The table below lists the gap between filled and empty levels, defect formation energy and maximum atomic spin moment of 10 germanium vacancies in crystals that contain oxygen, calculated with PBEsol in Quantum ESPRESSO.

```
crystal    crystal structure                                      defect  gap between filled and empty levels (eV)  defect formation energy (eV)  max. spin moment of an atom (μB)
ZrHfGe2O8                I-4  Ge vacancy (site 2 of 2), cell of 23 atoms                                     0.194                         11.30                               0.6
SiGe2SnO8               Cmmm                Ge vacancy, cell of 23 atoms                                     0.000                         10.98                               0.5
YNbGe2O8                 I-4  Ge vacancy (site 2 of 2), cell of 23 atoms                                     0.000                         10.65                               0.6
Ge2N2O                Cmc2_1                Ge vacancy, cell of 29 atoms                                     0.323                         10.21                               0.7
TiGeO4                I4_1/a                Ge vacancy, cell of 23 atoms                                     0.000                         10.65                               0.6
Zn2GeSnO6                 R3                Ge vacancy, cell of 39 atoms                                     0.000                         10.68                               0.3
SiGeO4                  P2_1                Ge vacancy, cell of 23 atoms                                     1.126                         11.77                               0.8
SiGe3N4O2                 P1  Ge vacancy (site 1 of 3), cell of 29 atoms                                     0.343                         10.28                               0.6
Mg2GeSnO6                 R3                Ge vacancy, cell of 39 atoms                                     0.000                         11.65                               0.5
ZrGeO4                  Cmmm                Ge vacancy, cell of 23 atoms                                     0.280                         10.33                               0.9
```

As a general tendency, a larger maximum atomic spin moment goes with a larger gap between filled and empty levels in this table. One exception: the Ge vacancy in ZrGeO4 has the larger maximum atomic spin moment (0.9 μB against 0.6 μB for the Ge vacancy in SiGe3N4O2), yet its gap between filled and empty levels (0.280 eV) is smaller than that of the Ge vacancy in SiGe3N4O2 (0.343 eV). The 3 crystals that contain silicon have a mean gap between filled and empty levels of 0.490 eV. The others average 0.114 eV.